The values of effective electron mass and volume per atom in this table are calculated, not measured. They come from PBE+U runs in SIESTA 5.4.2 for 12 crystals that contain oxygen.

```
crystal            electron mass (mₑ)  volume per atom (Å³)
HfSi2SnO8 (Immm)                 0.31                  10.5
HfGeO4 (Cmmm)                    0.30                  11.5
CdNiO2 (R-3m)                    0.18                  11.5
ZrGeO4 (Cmmm)                    0.32                  11.6
YAl2Cu3O6 (C2/m)                 0.56                  12.0
HfTiPb2O6 (Fm-3m)                0.28                  13.6
ScInCu2O4 (C2/m)                 0.48                  13.9
TaSbO5 (C2/m)                    0.40                  14.4
BaHf2PbO6 (Pmm2)                 0.90                  14.8
Nb2Pb3O8 (C2)                    1.00                  17.0
HfTiO4 (Pmc2_1)                  1.66                  19.1
SiGeO4 (F-43m)                   0.52                  19.7
```

The volume per atom ranges from 10.5 Å³ for HfSi2SnO8 to 19.7 Å³ for SiGeO4. Sorting by volume per atom roughly sorts by effective electron mass in the same direction. The match is not exact. TaSbO5 and YAl2Cu3O6 do not fit the tendency. The volume per atom is 14.4 Å³ for TaSbO5 and 12.0 Å³ for YAl2Cu3O6. The effective electron mass is 0.40 mₑ for TaSbO5 and 0.56 mₑ for YAl2Cu3O6, so the effective electron mass of TaSbO5 is smaller.